For 12 crystals of space group P6_3/mmc, the Debye temperature, minimum direct gap, longitudinal speed of sound and c-axis thermal expansion coefficient at 300 K given here were calculated with PBEsol, using VASP 6.6.1.

| crystal | elastic Debye temperature (K) | minimum direct gap (eV) | longitudinal speed of sound (km/s) | c-axis thermal expansion coefficient at 300 K (×10⁻⁶/K) |
|---|---|---|---|---|
| K3P | 202.6 | 0.4 | 3.715 | 32.9 |
| K3Sb | 162.1 | 0.5 | 3.057 | 27.9 |
| BaLiBi | 200.8 | 0.6 | 3.152 | -6.4 |
| NaNbSe2 | 333.7 | 1.2 | 4.688 | 19.4 |
| NaNbS2 | 447.4 | 1.4 | 5.993 | 17.3 |
| KNbO2 | 599.9 | 1.5 | 7.180 | 12.8 |
| LiNbO2 | 679.1 | 1.7 | 7.325 | 17.7 |
| GaInO3 | 498.2 | 1.8 | 6.567 | 2.5 |
| ScAuO2 | 320.8 | 1.9 | 4.989 | -3.7 |
| Li3N | 860.4 | 2.1 | 8.849 | 21.2 |
| ScInO3 | 479.8 | 2.3 | 6.756 | 8.1 |
| KLiTe | 222.1 | 2.4 | 3.474 | 30.0 |

For most pairs of crystals in the table, the one with the higher longitudinal speed of sound also has the higher Debye temperature. An exception is K3P compared with KLiTe: its longitudinal speed of sound is higher, 3.715 km/s against 3.474 km/s, yet its Debye temperature, 202.6 K, is lower than the 222.1 K of KLiTe. At the upper end of the longitudinal speed of sound values stands Li3N, with 8.849 km/s. At the lower end stands K3Sb, with 3.057 km/s.